The table lists the lattice parameter a and density of states near the Fermi level of 14 crystals of the Cu3Au type, as calculated with SCAN in VASP.

| crystal | a (Å) | DOS within 0.2 eV of the Fermi level (states/eV per atom) |
|---|---|---|
| CdPt3 | 3.969 | 0.918 |
| AgPt3 | 3.930 | 0.745 |
| NiW3 | 3.843 | 0.709 |
| LuPd3 | 4.027 | 0.593 |
| TiGa3 | 3.939 | 0.504 |
| ZrAl3 | 4.077 | 0.427 |
| ScGa3 | 4.070 | 0.395 |
| Au3As | 4.117 | 0.336 |
| SrPb3 | 4.984 | 0.331 |
| CdAu3 | 4.131 | 0.304 |
| Ag3As | 4.097 | 0.293 |
| CaSn3 | 4.719 | 0.278 |
| Cu3As | 3.677 | 0.271 |
| Cu3Au | 3.706 | 0.265 |

The density of states near the Fermi level does not follow the lattice parameter a in any clear way here. A clear difference in density of states near the Fermi level is found between CdPt3 (0.918 states/eV per atom) and TiGa3 (0.504 states/eV per atom), despite a nearly identical lattice parameter a of 3.969 Å and 3.939 Å.